The table lists the formation energy, density of states near the Fermi level and volume per atom of 8 crystals that contain ruthenium, calculated with r2SCAN in the unnamed plane-wave code. The mean atomic mass is not a calculated result but follows from the formula.

| crystal | structure | formation energy (eV/atom) | DOS within 0.2 eV of the Fermi level (states/eV per atom) | mean atomic mass (u) | volume per atom (Å³) |
|---|---|---|---|---|---|
| Ca2LiRuO6 | I4/m | −2.04 | 0.32 | 28.42 | 10.983 |
| TiTaRu2 | Heusler | −0.61 | 0.86 | 107.74 | 15.072 |
| ZrRuSiN | R3m | −0.53 | 0.60 | 58.60 | 14.442 |
| TiRuWC | P-6m2 | −0.40 | 0.48 | 86.20 | 12.626 |
| TaAl2Ru | I-4m2 | −0.38 | 0.41 | 84.00 | 15.100 |
| Ta3Ru2W | P4/mmm | −0.33 | 0.61 | 154.80 | 16.095 |
| NiRuSiSn | Pmn2_1 | −0.33 | 0.40 | 76.64 | 15.578 |
| Ta2CuRu | I4/mmm | −0.09 | 0.67 | 131.63 | 15.198 |

The volume per atom ranges from 10.983 Å³ for Ca2LiRuO6 to 16.095 Å³ for Ta3Ru2W. The formation energy generally follows the volume per atom: a larger volume per atom mostly comes with a higher formation energy.

Against this tendency, TiTaRu2 combines a larger volume per atom than TiRuWC (15.072 Å³ against 12.626 Å³) with a formation energy that is lower (−0.61 eV/atom against −0.40 eV/atom). The 4 crystals that contain tantalum have a mean volume per atom of 15.366 Å³, the others a mean of 13.407 Å³.